Comparing crystals of the CdI2 type by density of states near the Fermi level and lattice parameter a

The table below lists the density of states near the Fermi level and lattice parameter a of 10 crystals of the CdI2 type, all calculated with rev-vdW-DF2 in Quantum ESPRESSO 7.5.

\begin{tabular}{lrr}
\hline
crystal & DOS within 0.2 eV of the Fermi level (states/eV per atom) & a (Å) \\
\hline
Cu2Au & 0.3 & 2.77 \\
GeSe2 & 0.3 & 3.62 \\
WSe2 & 0.4 & 3.29 \\
MoTe2 & 0.4 & 3.53 \\
MoS2 & 0.4 & 3.19 \\
PdSe2 & 0.4 & 3.78 \\
TaS2 & 0.5 & 3.35 \\
CoTe2 & 0.5 & 3.77 \\
Se2C & 0.6 & 3.09 \\
RuSe2 & 1.3 & 3.56 \\
\hline
\end{tabular}

- A quick scan shows that the lattice parameter a ranges from 2.77 Å for Cu2Au up to 3.78 Å for PdSe2.
- Comparing lattice parameter a and density of states near the Fermi level in this table, no clear relation between the two appears.
- Compare MoTe2 and RuSe2: their lattice parameter a is nearly the same (3.53 Å and 3.56 Å), but their density of states near the Fermi level differs clearly (0.4 states/eV per atom and 1.3 states/eV per atom).